Using VASP at the PBE level, we calculated the lattice parameter c and elastic constant C11 of 12 crystals of space group R3 that contain oxygen. The results are tabulated below.

```
crystal       c (Å)  C11 (GPa)
Al2GaInO6   13.5768        358
ScAlGa2O6   13.5834        349
ScAl2GaO6   13.6742        363
Mg2TiSiO6   13.7054        356
Li2SnTeO6   13.7933        228
ScGa3O6     13.8568        324
Li2HfWO6    13.9407        216
Sc3AlO6     13.9757        329
LiTiSnSbO6  14.0074        158
LiSn2SbO6   14.1740        155
LaSc3O6     14.4888        271
MgGeSn2O6   14.7949        227
```

As a rule, though not in every case, the elastic constant C11 is lower where the lattice parameter c is larger. Sc3AlO6 and Li2SnTeO6 go against this tendency. Sc3AlO6 has the larger lattice parameter c (13.9757 Å against 13.7933 Å), yet its elastic constant C11 is higher (329 GPa against 228 GPa). Another such case is LaSc3O6. Its lattice parameter c is larger than that of Li2HfWO6 (14.4888 Å and 13.9407 Å respectively), yet its elastic constant C11 is higher (271 GPa as opposed to 216 GPa). Sc3AlO6 and LiTiSnSbO6 have almost the same lattice parameter c (13.9757 Å and 14.0074 Å) but clearly different values of elastic constant C11 (329 GPa and 158 GPa).